Listed here are 11 crystals of three elements with their minimum direct gap and density, all calculated with r2SCAN using GPAW.

| crystal | minimum direct gap (eV) | density (g/cm³) |
|---|---|---|
| Na3YCl6 (Fm-3m) | 4.663 | 2.1 |
| Cs3BiBr6 (Fm-3m) | 3.820 | 3.7 |
| MgZnS2 (P4/mmm) | 1.406 | 3.8 |
| MgTiO3 (R-3) | 4.052 | 3.9 |
| AlB3As4 (P-43m) | 1.116 | 4.7 |
| SrZn2As2 (P-3m1) | 0.732 | 5.5 |
| Zn3CdO4 (Amm2) | 0.727 | 5.8 |
| B3Sb2As (I-4m2) | 0.911 | 5.9 |
| Ca2AuN (Heusler) | 0.780 | 6.4 |
| Pb2TeSe (R-3m) | 0.832 | 8.1 |
| TiPbN2 (P4/nmm) | 0.858 | 8.2 |

The highest density in the table belongs to TiPbN2, at 8.2 g/cm³, and the lowest to Na3YCl6, at 2.1 g/cm³. There is a general tendency for a higher density to be accompanied by a smaller minimum direct gap. Compare TiPbN2 with Zn3CdO4: the density is 8.2 g/cm³ for TiPbN2 and 5.8 g/cm³ for Zn3CdO4, so higher for TiPbN2, whereas the minimum direct gap of TiPbN2, 0.858 eV, is larger than that of Zn3CdO4, 0.727 eV.